Density of states near the Fermi level, surface energy and mean nearest-neighbour distance for a set of films with (001) faces

Listed here are the density of states near the Fermi level, surface energy and mean nearest-neighbour distance of 9 films with (001) faces. All values were obtained from PBE calculations run in VASP.

```json
[
  {"crystal": "Ir(001)", "crystal structure": "fcc", "film": "9.7 Å", "DOS within 0.2 eV of the Fermi level (states/eV per atom)": 1.1, "surface energy (J/m²)": 2.8, "mean nearest-neighbour distance (Å)": 2.6770},
  {"crystal": "Ti2N(001)", "crystal structure": "rutile", "film": "6.1 Å", "DOS within 0.2 eV of the Fermi level (states/eV per atom)": 1.1, "surface energy (J/m²)": 2.6, "mean nearest-neighbour distance (Å)": 1.9825},
  {"crystal": "Ni(001)", "crystal structure": "fcc", "film": "3.5 Å", "DOS within 0.2 eV of the Fermi level (states/eV per atom)": 1.7, "surface energy (J/m²)": 2.2, "mean nearest-neighbour distance (Å)": 2.4031},
  {"crystal": "ZrNi(001)", "crystal structure": "Cmcm", "film": "6.0 Å", "DOS within 0.2 eV of the Fermi level (states/eV per atom)": 1.1, "surface energy (J/m²)": 1.9, "mean nearest-neighbour distance (Å)": 2.5827},
  {"crystal": "Pd(001)", "crystal structure": "fcc", "film": "7.8 Å", "DOS within 0.2 eV of the Fermi level (states/eV per atom)": 2.2, "surface energy (J/m²)": 1.5, "mean nearest-neighbour distance (Å)": 2.7639},
  {"crystal": "Al2Cu(001)", "crystal structure": "C2/m", "film": "4.5 Å", "DOS within 0.2 eV of the Fermi level (states/eV per atom)": 0.4, "surface energy (J/m²)": 0.8, "mean nearest-neighbour distance (Å)": 2.6447},
  {"crystal": "AuSb2(001)", "crystal structure": "Pa-3", "film": "6.8 Å", "DOS within 0.2 eV of the Fermi level (states/eV per atom)": 0.7, "surface energy (J/m²)": 0.4, "mean nearest-neighbour distance (Å)": 2.7523},
  {"crystal": "In(001)", "crystal structure": "bcc", "film": "9.5 Å", "DOS within 0.2 eV of the Fermi level (states/eV per atom)": 0.5, "surface energy (J/m²)": 0.4, "mean nearest-neighbour distance (Å)": 3.2366},
  {"crystal": "NaIn(001)", "crystal structure": "Fd-3m", "film": "3.7 Å", "DOS within 0.2 eV of the Fermi level (states/eV per atom)": 0.5, "surface energy (J/m²)": 0.3, "mean nearest-neighbour distance (Å)": 3.1463}
]
```

- In terms of surface energy, Ir(001) comes out on top with 2.8 J/m², and NaIn(001) at the bottom with 0.3 J/m².
- A higher surface energy mostly goes together with a smaller mean nearest-neighbour distance in this table.
- A counterexample is given by Ir(001) and Ni(001). Although Ir(001) has the higher surface energy (2.8 J/m² against 2.2 J/m²), a larger mean nearest-neighbour distance is obtained for it (2.6770 Å against 2.4031 Å).